### Calculated density of states near the Fermi level, degree of spin polarisation near the Fermi level and net spin moment per atom for crystals of four elements

The density of states near the Fermi level, degree of spin polarisation near the Fermi level and net spin moment per atom in the following table were computed in GPAW 26.7.0 with PBE, for 12 crystals of four elements. The crystal structures were relaxed beforehand with a different method, rev-vdW-DF2.

```
crystal      structure  DOS within 0.2 eV of the Fermi level (states/eV per atom)  degree of spin polarisation (%)  net moment per atom (μB)
Cr2TeBr2O         Pmm2                                                      0.551                            89.41                     1.083
Cr2TeI2O          Pmm2                                                      0.550                            89.40                     1.015
PtReSnS6          P3m1                                                      0.263                            71.54                     0.093
NbFeSe2S2         P2/m                                                      0.461                            58.44                     0.132
FeCuTeO         P4/nmm                                                      0.894                            56.32                     0.896
VWTe3Se           P3m1                                                      0.291                            44.14                     0.139
VWTe2S2          P-6m2                                                      0.391                            35.88                     0.158
NbFeTe2Se2        P2/m                                                      0.667                            34.93                     0.173
CuGe2SnO5         P3m1                                                      0.248                            28.60                     0.021
VWTe2Se2         P-6m2                                                      0.355                            13.74                     0.131
Mn2As3P2Cl3       P31m                                                      0.158                             7.32                     0.865
FeCuSO          P4/nmm                                                      1.021                             6.45                     1.015
```

Of all the crystals here, Cr2TeBr2O has the largest net spin moment per atom (1.083 μB), while CuGe2SnO5 has the smallest (0.021 μB). There is a general tendency for the net spin moment per atom and the density of states near the Fermi level to rise together, though not in every case. Compare Mn2As3P2Cl3 and NbFeSe2S2: the net spin moment per atom is larger for Mn2As3P2Cl3 (0.865 μB, against 0.132 μB), but the density of states near the Fermi level is lower (0.158 states/eV per atom, against 0.461 states/eV per atom). Of Cr2TeBr2O and FeCuTeO, Cr2TeBr2O has the larger net spin moment per atom, 1.083 μB to 0.896 μB, and still its density of states near the Fermi level (0.551 states/eV per atom) is lower than that of FeCuTeO (0.894 states/eV per atom). So this pair breaks the tendency too. Taking the 5 crystals that contain oxygen on their own, their net spin moment per atom averages 0.806 μB, against 0.242 μB for the rest.